**Density and band gap of crystals that contain nitrogen**

The table lists the density and band gap of 17 crystals that contain nitrogen. All values were calculated with rSCAN in VASP.

| crystal | structure | density (g/cm³) | band gap (eV) |
|---|---|---|---|
| ScGaIn2N4 | Pm | 5.9 | 1.35 |
| LuN | rock salt | 11.9 | 0.60 |
| Al2GaInN4 | Pm | 5.2 | 2.17 |
| Sc3Al2BN6 | P3m1 | 3.3 | 3.04 |
| ScAlGa2N4 | Cmmm | 5.8 | 0.91 |
| Ba2H3NO6 | P-62m | 4.0 | 3.08 |
| P3N5 | Imm2 | 3.7 | 3.22 |
| InAlN2 | Pmn2_1 | 5.6 | 1.51 |
| Sc2InBN4 | I-4m2 | 5.1 | 1.04 |
| ZrNF | half-Heusler | 6.0 | 3.63 |
| NbCr2MoN4 | P3m1 | 7.9 | 0.00 |
| Zr3N | R-3c | 6.6 | 0.00 |
| YN | P6_3/mmc | 5.0 | 1.11 |
| Sn3N4 | P6_3/m | 5.9 | 0.55 |
| ZrN | rock salt | 7.3 | 0.00 |
| ScGaInN3 | P3m1 | 6.7 | 2.06 |
| La2VMoN4 | P-6m2 | 8.1 | 0.00 |

Where the density is higher, the band gap is usually smaller. The tendency does not hold for ZrNF and YN. With 6.0 g/cm³, ZrNF has a higher density than YN (5.0 g/cm³), while its band gap, 3.63 eV, is larger than that of YN (1.11 eV). ScGaInN3 and ScAlGa2N4 break the pattern too. With 6.7 g/cm³, ScGaInN3 has the higher density of the two, while ScAlGa2N4 has 5.8 g/cm³. Even so, ScGaInN3 has the larger band gap: 2.06 eV, compared with 0.91 eV for ScAlGa2N4. The highest density belongs to LuN (11.9 g/cm³), the lowest density to Sc3Al2BN6 (3.3 g/cm³). The density of ZrNF (6.0 g/cm³) is close to that of Sn3N4 (5.9 g/cm³). Their band gap, however, differs clearly, at 3.63 eV against 0.55 eV.

Some of these crystals exist only on paper. Whether the others can all be made is not something these calculations show.